# Computed values of band gap, effective hole mass and elastic constant C11 for crystals of space group P3m1

Calculated values of the band gap, effective hole mass and elastic constant C11 are given below for 18 crystals of space group P3m1. They were obtained with PBEsol, using GPAW.

| crystal | band gap (eV) | hole mass (mₑ) | C11 (GPa) |
|---|---|---|---|
| Zn6TeSe3S2 | 0.316 | 0.28 | 107.0 |
| LiCrPBr | 0.456 | 1.17 | 109.3 |
| MgMnTe2 | 0.386 | 0.29 | 57.1 |
| CaZnSe2 | 1.270 | 0.65 | 55.0 |
| Zn2HgTe3 | 0.279 | 0.09 | 75.0 |
| Al4Sb2AsP | 0.344 | 0.26 | 111.2 |
| SrAlSnH | 0.627 | 0.86 | 119.4 |
| AlBSbP | 0.597 | 0.28 | 181.3 |
| Zn2PI | 0.747 | 0.24 | 98.1 |
| Mg4TeSe3 | 1.613 | 0.50 | 64.1 |
| Zn3TeSeS | 0.377 | 0.22 | 106.1 |
| MgCdHgS3 | 0.739 | 0.27 | 89.2 |
| Al3AsP2 | 1.221 | 0.31 | 148.1 |
| Al2InAsP2 | 1.261 | 0.25 | 133.8 |
| NaLi5Sb2 | 0.596 | 0.42 | 67.1 |
| LiInS2 | 0.588 | 0.78 | 69.8 |
| LuZnAgP2 | 0.326 | 0.16 | 172.8 |
| YAlO3 | 2.858 | 1.28 | 267.7 |

Within this set of crystals, the effective hole mass shows no evident dependence on the elastic constant C11. The elastic constant C11 ranges from 55.0 GPa for CaZnSe2 to 267.7 GPa for YAlO3. A nearly equal elastic constant C11 is found for LiCrPBr (109.3 GPa) and Al4Sb2AsP (111.2 GPa), whereas the effective hole mass is 1.17 mₑ for the former and 0.26 mₑ for the latter.